**Computed values: density, volume per atom and formation energy of crystals of three elements**

Calculations with PBEsol in the unnamed code gave the density, volume per atom and formation energy of 11 crystals of three elements. These values are collected in the table. The column of mean atomic mass is not output of the calculations. It is taken from the formula.

| crystal | mean atomic mass (u) | density (g/cm³) | volume per atom (Å³) | formation energy (eV/atom) |
|---|---|---|---|---|
| Pt2Si2Ge (I4/mmm) | 103.8 | 10.654 | 16.18 | −0.34 |
| TiIrSi (P-62m) | 89.4 | 10.418 | 14.25 | −1.01 |
| GaIn2Ag9 (P2/m) | 105.8 | 10.162 | 17.30 | −0.05 |
| KTaO2 (P6_3/mmc) | 63.0 | 8.471 | 12.35 | −2.17 |
| HgCN2 (R-3m) | 60.2 | 7.215 | 13.84 | 0.48 |
| ZrMoC2 (P3m1) | 52.8 | 6.776 | 12.94 | −0.02 |
| AlGa3O6 (Cm) | 33.2 | 5.394 | 10.22 | −2.22 |
| Cs2NF (Imm2) | 74.7 | 4.889 | 25.37 | −0.37 |
| Si2GeSn2 (Imm2) | 73.2 | 4.696 | 25.90 | 0.12 |
| MgCr2O4 (I4_1/amd) | 27.5 | 4.486 | 10.17 | −2.24 |
| ZnAl3C3 (R3m) | 26.1 | 3.711 | 11.66 | 0.19 |

The mean atomic mass tends to follow the volume per atom. It is mostly higher where the volume per atom is larger. Check Si2GeSn2 and Pt2Si2Ge for yourself. Si2GeSn2 has the larger volume per atom (25.90 Å³, against 16.18 Å³ for Pt2Si2Ge), yet its mean atomic mass (73.2 u) is lower than that of Pt2Si2Ge (103.8 u). Si2GeSn2 has the largest volume per atom in the table, at 25.90 Å³. MgCr2O4 has the smallest, at 10.17 Å³. Of the crystals listed, 3 contain oxygen. Their volume per atom averages 10.91 Å³, against 17.18 Å³ for the others.